**Calculated density, Fermi velocity and mean nearest-neighbour distance of crystals that contain titanium**

Below you will find 10 crystals that contain titanium. Their density, Fermi velocity and mean nearest-neighbour distance were computed with WC in GPAW 26.7.0.

```
crystal                density (g/cm³)  mean Fermi velocity (×10⁵ m/s)  mean nearest-neighbour distance (Å)
TiTaW2 (Pmmm)                   15.331                             4.5                               2.7486
TiRu2Mo (P4/mmm)                10.017                             4.3                               2.6239
TiRh2W (P4/mmm)                 12.472                             4.1                               2.7174
TiAlAg2 (P4mm)                   7.438                             3.9                               2.7851
TiTaRu2 (P4/mmm)                12.031                             3.4                               2.6655
Zr2TiAl (P4/mmm)                 5.528                             3.3                               2.9899
TiAlCoMo (Pmmm)                  6.973                             3.1                               2.5724
TiAl (P4/nmm)                    3.848                             2.6                               2.8091
TiTaC (P3m1)                    10.092                             2.6                               2.1400
TiCuMo (half-Heusler)            6.634                             1.9                               2.5640
```

The highest density in the table belongs to TiTaW2 (15.331 g/cm³). The lowest density belongs to TiAl (3.848 g/cm³). If you compare pairs of crystals, the one with the higher Fermi velocity mostly also has the higher density. Not every pair follows this. For Zr2TiAl the Fermi velocity is 3.3 ×10⁵ m/s and the density is 5.528 g/cm³. For TiTaC they are 2.6 ×10⁵ m/s and 10.092 g/cm³. So the higher Fermi velocity here comes with the lower density. We see the same kind of exception with TiRu2Mo and TiTaRu2. With 4.3 ×10⁵ m/s, TiRu2Mo has a higher Fermi velocity than TiTaRu2 at 3.4 ×10⁵ m/s, but TiRu2Mo has a density of 10.017 g/cm³, which is lower than the 12.031 g/cm³ found for TiTaRu2. Taking only the 4 crystals that contain aluminium, the mean density comes to 5.947 g/cm³. The rest of the table gives 11.096 g/cm³.